**Crystals of three elements: calculated mean nearest-neighbour distances**

Calculations with PET-OMAD-S in UPET have given us the mean nearest-neighbour distances of 9 crystals of three elements, which are set out in the table below. The mean atomic mass in the table is not a result of the calculations but follows directly from the formula.

```
crystal,structure,mean atomic mass (u),mean nearest-neighbour distance (Å)
TiGaAu2,Heusler,128,2.762
NiPtRu2,P3m1,114,2.564
NiWMo2,Cmm2,109,2.562
ZrGeTe,P4/nmm,97,2.841
RbAuO2,Cmcm,79,2.196
LaY4N5,R-3m,56,2.453
Nb5VN6,P-6m2,50,2.163
ScAlP2,P3m1,33,2.413
SiGeO4,P2_1/c,27,1.787
```

The largest mean nearest-neighbour distance in the table belongs to ZrGeTe (2.841 Å), and the smallest to SiGeO4 (1.787 Å). The table suggests that a higher mean atomic mass goes, more often than not, with a larger mean nearest-neighbour distance. The comparison between NiPtRu2 and ZrGeTe runs the other way. Although the mean atomic mass of NiPtRu2 is higher, at 114 u against 97 u, its mean nearest-neighbour distance is smaller, at 2.564 Å against 2.841 Å.